### Calculated volume per atom, formation energy and density of crystals that contain tantalum

This table holds calculated values for 11 crystals that contain tantalum. It gives their volume per atom, formation energy and density. PBEsol in VASP was used.

| crystal | structure | volume per atom (Å³) | formation energy (eV/atom) | density (g/cm³) |
|---|---|---|---|---|
| HfTaGeO6 | Imm2 | 10.165 | -2.5435 | 9.585 |
| Ta5N6 | P6_3/mcm | 10.899 | -1.3295 | 13.695 |
| Ta7CrN8 | P-3m1 | 10.330 | -1.0694 | 14.374 |
| TaNb3C4 | Pm-3m | 10.990 | -0.6535 | 9.589 |
| TaNb3WC5 | R3m | 10.832 | -0.4921 | 10.785 |
| Zr2TaNbSi4 | Pmmm | 16.447 | -0.4661 | 7.176 |
| TiTaSi2 | Cmmm | 14.898 | -0.4529 | 7.941 |
| Ti2Ta2Al5Ni | P4mm | 15.193 | -0.3963 | 7.117 |
| Ti2TaNbAl8 | Cm | 15.705 | -0.3698 | 5.158 |
| TaAlRu | Amm2 | 15.204 | -0.3302 | 11.249 |
| TiTa6 | R-3 | 17.481 | 0.0274 | 15.382 |

The volume per atom ranges from 10.165 Å³ for HfTaGeO6 to 17.481 Å³ for TiTa6. Crystals with a higher formation energy mostly have a larger volume per atom. Compare Ti2Ta2Al5Ni and Zr2TaNbSi4. Ti2Ta2Al5Ni has a higher formation energy, -0.3963 eV/atom against -0.4661 eV/atom. Yet its volume per atom is smaller, 15.193 Å³ against 16.447 Å³. The mean volume per atom is 15.819 Å³ for the crystals that contain titanium. There are 4 of them. The mean for all other crystals is 12.124 Å³.